**Calculated mean nearest-neighbour distance, density of states near the Fermi level and formation energy of crystals of space group C222**

We ran r2SCAN calculations in VASP 6.6.1 for 14 crystals of space group C222 and report their mean nearest-neighbour distance, density of states near the Fermi level and formation energy in the following table.

\begin{tabular}{lrrr}
\hline
crystal & mean nearest-neighbour distance (Å) & DOS within 0.2 eV of the Fermi level (states/eV per atom) & formation energy (eV/atom) \\
\hline
CoAgSn8 & 2.6960 & 0.4 & 0.099 \\
GaAlSb2 & 2.8127 & 0.3 & 0.083 \\
CoNiSn8 & 2.6826 & 0.4 & 0.031 \\
InAlSb2 & 2.8785 & 0.4 & 0.025 \\
GaInSb2 & 2.9039 & 0.4 & 0.019 \\
In5Pb3 & 3.2334 & 0.5 & 0.013 \\
Ti2TaCo6 & 2.4435 & 1.0 & -0.047 \\
NbAl6W2 & 2.6425 & 0.7 & -0.070 \\
NbAl6Mo2 & 2.6458 & 0.8 & -0.164 \\
Ti2Al6Mo & 2.6512 & 0.8 & -0.171 \\
V2H & 1.7777 & 0.6 & -0.188 \\
Ti2WGe6 & 2.6328 & 0.3 & -0.234 \\
HfMo2Si6 & 2.5496 & 0.2 & -0.410 \\
HfTa2Si6 & 2.5874 & 0.2 & -0.461 \\
\hline
\end{tabular}

The formation energy and the mean nearest-neighbour distance broadly follow each other in this table: where one is higher, the other is mostly larger. Against the tendency, the mean nearest-neighbour distance of CoAgSn8 is smaller than that of In5Pb3 (2.6960 Å against 3.2334 Å), even though CoAgSn8 has the higher formation energy (0.099 eV/atom against 0.013 eV/atom). The tendency also fails for Ti2TaCo6 and Ti2Al6Mo. Although the formation energy of Ti2TaCo6 (-0.047 eV/atom) is higher than that of Ti2Al6Mo (-0.171 eV/atom), the mean nearest-neighbour distance of Ti2TaCo6 (2.4435 Å) is smaller than that of Ti2Al6Mo (2.6512 Å). Of all entries, In5Pb3 has the largest mean nearest-neighbour distance (3.2334 Å), while V2H has the smallest (1.7777 Å).